# Density, mean nearest-neighbour distance and density of states near the Fermi level across a set of crystals that contain germanium

The table below lists the density, mean nearest-neighbour distance and density of states near the Fermi level of 9 crystals that contain germanium. All values were calculated with rMS-RPBEl in VASP.

```
crystal,density (g/cm³),mean nearest-neighbour distance (Å),DOS within 0.2 eV of the Fermi level (states/eV per atom)
GeSn3 (I-42d),7.052,2.8937,0.505
GeSn2 (fluorite),6.246,2.9914,0.404
Cu2Ge (antifluorite),7.456,2.4355,0.374
SrCuAuGe2 (I-4m2),8.127,2.7229,0.314
SrCuAgGe2 (I-4m2),6.624,2.7291,0.313
Si4GeC3 (P-43m),3.576,2.0035,0.139
HgGeH6 (Fm-3m),4.746,1.7361,0.130
ZnGeH6 (R-3),2.859,1.6971,0.117
Be2Ge (antifluorite),3.844,2.3341,0.090
```

Crystals with a higher density of states near the Fermi level mostly have a higher density as well, although this is a tendency and not a strict rule. GeSn3 and SrCuAuGe2 go against this tendency. GeSn3 has the higher density of states near the Fermi level of the two (0.505 states/eV per atom against 0.314 states/eV per atom), but its density (7.052 g/cm³) is lower than that of SrCuAuGe2 (8.127 g/cm³). The density ranges from 2.859 g/cm³ for ZnGeH6 up to 8.127 g/cm³ for SrCuAuGe2. If the table is split, the 3 crystals that contain copper give a mean density of 7.402 g/cm³, and the remaining crystals give 4.721 g/cm³.